For 13 crystals that contain cadmium, we calculated the band gap and mean nearest-neighbour distance with r2SCAN, using the unnamed plane-wave code, and gathered the results in the table.

<table>
<tr><th>crystal</th><th>band gap (eV)</th><th>mean nearest-neighbour distance (Å)</th></tr>
<tr><td>Th2Cd (I4/mcm)</td><td>0.0</td><td>3.16</td></tr>
<tr><td>CdCu2SiSe4 (Aem2)</td><td>0.0</td><td>2.36</td></tr>
<tr><td>Al7Cd (P4/mmm)</td><td>0.0</td><td>2.83</td></tr>
<tr><td>Cd2TeSe (R-3m)</td><td>0.0</td><td>2.91</td></tr>
<tr><td>ScCd (CsCl type)</td><td>0.0</td><td>3.05</td></tr>
<tr><td>Cd2TeS (P4/mmm)</td><td>0.0</td><td>2.89</td></tr>
<tr><td>ThCdIr (P-62m)</td><td>0.0</td><td>2.89</td></tr>
<tr><td>CdTe (rock salt)</td><td>0.0</td><td>3.04</td></tr>
<tr><td>ZnCdSb4 (F222)</td><td>0.2</td><td>2.78</td></tr>
<tr><td>Zn2Cd4Te3S3 (C2)</td><td>1.1</td><td>2.53</td></tr>
<tr><td>Zn2Cd4Te5S (P1)</td><td>1.2</td><td>2.62</td></tr>
<tr><td>MgZnCd2TeS3 (Pm)</td><td>1.6</td><td>2.45</td></tr>
<tr><td>Mg3Zn2CdSe3S3 (P31m)</td><td>2.4</td><td>2.42</td></tr>
</table>

Th2Cd has the largest mean nearest-neighbour distance in the table, at 3.16 Å, and CdCu2SiSe4 the smallest, at 2.36 Å. Look down the table and a trend appears: crystals whose mean nearest-neighbour distance is larger usually have a band gap that is smaller. Not every crystal fits. ZnCdSb4 has a mean nearest-neighbour distance of 2.78 Å and CdCu2SiSe4 one of 2.36 Å, so the mean nearest-neighbour distance of ZnCdSb4 is larger. Yet the band gap of ZnCdSb4 is larger: 0.2 eV against 0.0 eV.